### Table of mean nearest-neighbour distance and formation energy, crystals that contain antimony

This table holds calculated mean nearest-neighbour distance and formation energy for 11 crystals that contain antimony. The method was rVV10, and the program was the unnamed code.

| crystal | mean nearest-neighbour distance (Å) | formation energy (eV/atom) |
|---|---|---|
| TlSbTeS (Pmm2) | 3.00 | −0.156 |
| Ge2Sb4Te7Se (Cm) | 3.01 | −0.131 |
| B4SbN3 (C2/m) | 1.56 | −0.666 |
| B2SbN (Amm2) | 1.74 | 0.568 |
| InGeSbS4 (R3m) | 2.64 | −0.462 |
| AlBSb2 (Amm2) | 2.41 | 0.663 |
| GaGe2SbTe4Se (P3m1) | 2.93 | −0.141 |
| SnBiSbTe4 (R-3m) | 3.14 | −0.214 |
| Bi3SbTe5Se (Cm) | 3.05 | −0.215 |
| InSbTe2Se (R3m) | 2.99 | −0.240 |
| AlGaSbP (P3m1) | 2.48 | −0.228 |

The formation energy spans from −0.666 eV/atom for B4SbN3 to 0.663 eV/atom for AlBSb2. The mean nearest-neighbour distance gives no useful guide to the formation energy for these crystals. Mean formation energy: 0.188 eV/atom for the 3 crystals that contain boron, −0.223 eV/atom for the others.